**Crystals that contain germanium compared by Fermi velocity and density of states near the Fermi level**

I run RPBE calculations in GPAW 26.7.0 for 9 crystals that contain germanium, and the table shows the resulting Fermi velocity and density of states near the Fermi level. Before these calculations, PBE serves to relax the crystal structures. No calculation goes into the mean atomic mass. The formula fixes it. Calculations of this kind cannot show that all of these crystals can be made. Some of them exist only on paper.

| crystal | structure | mean Fermi velocity (×10⁵ m/s) | mean atomic mass (u) | DOS within 0.2 eV of the Fermi level (states/eV per atom) |
|---|---|---|---|---|
| VGaGeC | R3m | 4.064 | 51.33 | 0.62 |
| FeGe | NiAs type | 3.524 | 64.24 | 0.48 |
| Ta2ZnGe | Pmmm | 5.135 | 124.98 | 0.48 |
| NbGaGeC | R3m | 6.072 | 61.82 | 0.43 |
| NbAuGeC | R3m | 5.151 | 93.63 | 0.42 |
| GeSn | Fmmm | 8.856 | 95.67 | 0.40 |
| TaGaGeC | R3m | 6.850 | 83.83 | 0.38 |
| SiGe | NiAs type | 11.166 | 50.36 | 0.37 |
| NiGe | Pmmn | 5.625 | 65.66 | 0.33 |

On the whole, the density of states near the Fermi level falls as the Fermi velocity rises: where the Fermi velocity is higher, the density of states near the Fermi level tends to be lower. Against this tendency, GeSn has a higher Fermi velocity than NiGe (8.856 ×10⁵ m/s against 5.625 ×10⁵ m/s) and yet a higher density of states near the Fermi level (0.40 states/eV per atom against 0.33 states/eV per atom). The density of states near the Fermi level is highest for VGaGeC, at 0.62 states/eV per atom, and lowest for NiGe, at 0.33 states/eV per atom.